## Table: mean nearest-neighbour distance and minimum direct gap of crystals that contain oxygen

I've put the mean nearest-neighbour distance and minimum direct gap of 8 crystals that contain oxygen into the table below. The figures come from AM05 calculations run in VASP 6.6.1. Just to be clear, the mean atomic masses are not computed results but are simply derived from the formulae.

| crystal | structure | mean nearest-neighbour distance (Å) | mean atomic mass (u) | minimum direct gap (eV) |
|---|---|---|---|---|
| La4Se3S2O2 | Amm2 | 2.5410 | 80.79 | 1.0 |
| Al2CO | P-6m2 | 1.9940 | 20.49 | 1.9 |
| Ba2TaBiO6 | R-3 | 2.1679 | 76.06 | 2.5 |
| ZrHfSn2O6 | R3m | 2.0606 | 60.31 | 2.7 |
| Ba2ZrO4 | I4/mmm | 2.2428 | 61.41 | 3.1 |
| SiGeO4 | Pnc2 | 1.7856 | 27.45 | 3.4 |
| YAlO3 | cubic perovskite | 1.9911 | 32.78 | 3.4 |
| BaO2 | Pnma | 1.8002 | 56.44 | 3.6 |

BaO2 has the largest minimum direct gap in the table, at 3.6 eV, and La4Se3S2O2 the smallest, at 1.0 eV. On the whole, crystals with a larger mean nearest-neighbour distance have a smaller minimum direct gap, though not without exceptions. Ba2ZrO4 has a larger mean nearest-neighbour distance than Al2CO (2.2428 Å against 1.9940 Å), but its minimum direct gap, 3.1 eV, is larger than that of Al2CO, 1.9 eV.